Collected here are 14 crystals that contain phosphorus together with their volumes per atom, as calculated in VASP with PBE+D3. Only the mean atomic mass is not a calculated result. It is obtained from the formula.

```
crystal          volume per atom (Å³)  mean atomic mass (u)
In3SbAsP (P3m1)                30.015                  95.4
AlIn7As6P2 (Pm)                27.333                  83.9
In2AsP (P-4m2)                 27.368                  83.9
In3AsP2 (P3m1)                 26.871                  80.2
In5AsP4 (I-4)                  26.459                  77.3
Zn2PCl (P3m1)                  22.322                  49.3
InBP2 (P3m1)                   18.001                  46.9
Al2AsP (R3m)                   21.790                  40.0
CaBe2P2 (P-3m1)                15.563                  24.0
BP (wurtzite)                  11.575                  20.9
BP (rock salt)                  9.865                  20.9
BP (NiAs type)                 10.077                  20.9
AlBPN (R3m)                    11.477                  20.7
B2PN (P-6m2)                   12.606                  16.7
```

The mean atomic mass and the volume per atom largely go together: a higher mean atomic mass usually comes with a larger volume per atom. One exception is BP (rock salt), which has a higher mean atomic mass than B2PN (20.9 u against 16.7 u) but a smaller volume per atom (9.865 Å³ against 12.606 Å³). A mean volume per atom of 26.639 Å³ belongs to the 6 crystals that contain arsenic, and one of 13.936 Å³ to all the others.

The calculations treat all candidates alike, but they do not show whether each can be made, and some of these crystals are purely hypothetical.